The table below lists the maximum shift of a host atom, defect formation energy and outward shift of the neighbours of 8 nickel vacancies in crystals that contain nickel, all calculated with PBEsol in VASP 6.6.1.

| crystal | crystal structure | defect | max. shift of a host atom (Å) | defect formation energy (eV) | mean outward shift of neighbours (Å) |
|---|---|---|---|---|---|
| Ti2AlNi2Sb | R3m | Ni vacancy (next to 3 Al, 1 Sb and 4 Ti), cell of 23 atoms | 0.161 | 2.759 | -0.043 |
| AlNi3 | Cu3Au type | Ni vacancy, cell of 31 atoms | 0.056 | 1.832 | -0.023 |
| Ti2Ni | antifluorite | Ni vacancy, cell of 23 atoms | 0.092 | 1.883 | -0.092 |
| Sc2InNi2 | P4/mbm | Ni vacancy, cell of 29 atoms | 0.087 | 0.879 | -0.004 |
| Be4NiSi | F-43m | Ni vacancy, cell of 23 atoms | 0.022 | 2.389 | 0.003 |
| Al3FeCo2Ni2 | I4mm | Ni vacancy, cell of 31 atoms | 0.099 | 1.332 | -0.033 |
| Y2NiRu3 | R-3m | Ni vacancy, cell of 23 atoms | 0.054 | 2.272 | 0.029 |
| CaNi2P2 | I4/mmm | Ni vacancy, cell of 24 atoms | 0.059 | 1.161 | 0.001 |

The maximum shift of a host atom and the outward shift of the neighbours broadly move in opposite directions. Where the maximum shift of a host atom is larger, the outward shift of the neighbours is usually smaller. The trend does not hold for every pair. For the Ni vacancy in Ti2AlNi2Sb the maximum shift of a host atom is 0.161 Å, larger than the 0.092 Å of the Ni vacancy in Ti2Ni, but the outward shift of the neighbours of the Ni vacancy in Ti2AlNi2Sb is -0.043 Å, which is larger than the -0.092 Å found for the Ni vacancy in Ti2Ni. The two ends of the range in outward shift of the neighbours are marked by the Ni vacancy in Y2NiRu3, with 0.029 Å, and by the Ni vacancy in Ti2Ni, with -0.092 Å.

Defect energies are stated for neutral defects, with atoms exchanged with the pure elements.